Volume per atom and formation energy of crystals of space group Imm2 that contain carbon

This table holds calculated volume per atom and formation energy for 7 crystals of space group Imm2 that contain carbon. The method was r2SCAN, and the program was GPAW.

```
crystal,volume per atom (Å³),formation energy (eV/atom)
GePb5C4,20.81,1.19
GeSn5C4,18.02,0.69
Ge3C,17.03,0.42
TaNbTeC,16.42,-0.06
Hf2GeC,15.35,-0.19
Hf2TiTaNbC5,11.51,-0.97
Hf2Ti3C2N3,10.76,-1.57
```

The two orders, by volume per atom and by formation energy, match entry for entry. Split by whether they contain hafnium, the crystals give mean volumes per atom of 12.54 Å³ for the 3 that do and 18.07 Å³ for the others.